## Computed mean nearest-neighbour distance and density for crystals of the Cu3Au type

For 8 crystals of the Cu3Au type, the mean nearest-neighbour distance and density were calculated with mBEEF using VASP 6.6.1. The results are tabulated below. Unlike the other columns, the mean atomic mass followed directly from the formula.

```
crystal	mean nearest-neighbour distance (Å)	density (g/cm³)	mean atomic mass (u)
BaPb3	3.600	9.55	190
InPd3	2.817	11.39	109
CaPb3	3.470	9.29	165
InAu3	2.935	16.39	176
TiAl3	2.790	3.48	32
InCu3	2.676	9.36	76
SrPb3	3.533	9.44	177
YPb3	3.422	10.41	178
```

The table showed a tendency for the mean nearest-neighbour distance to be larger in crystals whose mean atomic mass was higher. Against this tendency, the mean nearest-neighbour distance of InAu3 (2.935 Å) was smaller than that of CaPb3 (3.470 Å), even though InAu3 had the higher mean atomic mass (176 u against 165 u). Down the group, step by step, the mean nearest-neighbour distance went up without exception: CaPb3 3.470 Å, SrPb3 3.533 Å, BaPb3 3.600 Å. The mean atomic mass of InAu3 (176 u) was close to that of SrPb3 (177 u). Their mean nearest-neighbour distance still differed clearly, at 2.935 Å against 3.533 Å.